## Crystals with the fcc structure: lattice parameter a and density

The table covers 11 crystals with the fcc structure. Its columns give the lattice parameter a and density, computed with SevenNet-0 in SevenNet.

| crystal | a (Å) | density (g/cm³) |
|---|---|---|
| Cr | 3.62 | 7.25 |
| Mo | 4.01 | 9.85 |
| Ta | 4.22 | 15.99 |
| Cd | 4.49 | 8.24 |
| Zr | 4.55 | 6.45 |
| Sb | 4.79 | 7.34 |
| In | 4.80 | 6.89 |
| Sn | 4.82 | 7.05 |
| Bi | 5.02 | 10.98 |
| Pb | 5.04 | 10.76 |
| K | 6.69 | 0.87 |

Of all the crystals here, K has the largest lattice parameter a: 6.69 Å. At the other end sits Cr, with 3.62 Å. There is no clear link between density and lattice parameter a in this table.